Runs in UPET 0.3.1 with PET-MAD-S 1.6 gave the bulk modulus and transverse speed of sound of the 14 crystals of space group Pmm2 that contain arsenic listed in the table.

| crystal | bulk modulus (GPa) | transverse speed of sound (km/s) |
|---|---|---|
| TaNb3As2P2 | 162.7 | 3.4 |
| AlGa5As4P2 | 68.3 | 3.0 |
| Al2In4AsP5 | 67.7 | 2.8 |
| Al2Ga2SbAs3 | 62.6 | 2.8 |
| AlGa3SbAs3 | 61.2 | 2.8 |
| AlGa3Sb2As2 | 57.2 | 2.6 |
| Al5GaSb5As | 52.9 | 2.6 |
| Al3InSb2As2 | 55.8 | 2.6 |
| AlGaIn2SbAs3 | 56.6 | 2.4 |
| AlGaIn2Sb2As2 | 52.4 | 2.3 |
| GaInSbAs | 51.2 | 2.2 |
| GaIn3Sb3As | 46.7 | 2.1 |
| AlInBiAs | 50.1 | 2.1 |
| GaInBiAs | 46.6 | 1.9 |

TaNb3As2P2 came out with the highest bulk modulus (162.7 GPa), while GaInBiAs had the lowest bulk modulus (46.6 GPa). The table showed a tendency for the bulk modulus to be higher in crystals whose transverse speed of sound was higher.

Against this tendency, the bulk modulus of Al5GaSb5As (52.9 GPa) was lower than that of AlGaIn2SbAs3 (56.6 GPa), even though Al5GaSb5As had the higher transverse speed of sound (2.6 km/s against 2.4 km/s). Mean bulk modulus: 99.6 GPa for the 3 crystals that contain phosphorus, 53.9 GPa for the others.